This table holds calculated minimum direct gaps for 8 crystals of space group R3m that contain oxygen. The method is HSE06@PBE, and the program is GPAW. Before these calculations, each structure was relaxed with PBE. The column of mean atomic mass follows directly from each formula.

```
crystal     mean atomic mass (u)  minimum direct gap (eV)
SrHfCO                     73.53                     1.87
ZrHfGeSnO6                 55.70                     4.39
CsNbO3                     54.76                     5.58
Hf2SiGeO8                  48.81                     6.14
CaSnO2                     47.70                     3.30
KIO3                       42.80                     3.54
AlAgO2                     41.71                     3.01
KNbO3                      36.00                     5.18
```

Minimum direct gap and mean atomic mass are not clearly related in these data. The minimum direct gap is largest for Hf2SiGeO8, at 6.14 eV, and smallest for SrHfCO, at 1.87 eV.